Table of maximum shift of a host atom, defect formation energy and outward shift of the neighbours for point defects in crystals that contain lithium

Please find below the maximum shift of a host atom, defect formation energy and outward shift of the neighbours of 8 point defects in crystals that contain lithium, which I calculated with PET-OMat-S in UPET.

```
crystal,crystal structure,defect,max. shift of a host atom (Å),defect formation energy (eV),mean outward shift of neighbours (Å)
Li4ZnRh2Pb,R3m,"Zn-on-Li antisite (site 4 of 4), cell of 32 atoms",0.2,-0.167,-0.013
LiGa3,R-3m,"Ga-on-Li antisite, −1.6% biaxial strain in the (111) plane, cell of 36 atoms",0.1,0.489,0.045
Li3SbTe4,P-43m,"Sb vacancy, cell of 31 atoms",2.3,0.694,-0.668
LiFeP,P4/nmm,"Li vacancy, cell of 23 atoms",0.0,1.447,0.000
LiTiO2,I4_1/amd,"Li vacancy, cell of 31 atoms",0.1,1.482,0.054
LiCoAs,P4/nmm,"As-on-Li antisite, cell of 24 atoms",0.1,1.633,0.035
LiSb,P4/mmm,"Sb-on-Li antisite, cell of 32 atoms",0.1,2.701,0.069
Li2NbBiO6,R3,"Bi-on-Nb antisite, cell of 40 atoms",0.2,5.977,0.117
```

The defect formation energy is highest for the Bi-on-Nb antisite in Li2NbBiO6 and lowest for the Zn-on-Li antisite in Li4ZnRh2Pb, at 5.977 eV and -0.167 eV. The outward shift of the neighbours and the defect formation energy tend to rise together: crystals with a larger outward shift of the neighbours mostly show a higher defect formation energy. An exception can be seen in the Ga-on-Li antisite in LiGa3, whose outward shift of the neighbours (0.045 Å) is larger than that of the Li vacancy in LiFeP (0.000 Å), while its defect formation energy (0.489 eV) is lower than that of the Li vacancy in LiFeP (1.447 eV). The defects in question are neutral. In computing their energies, atoms are taken to be exchanged with the pure elements.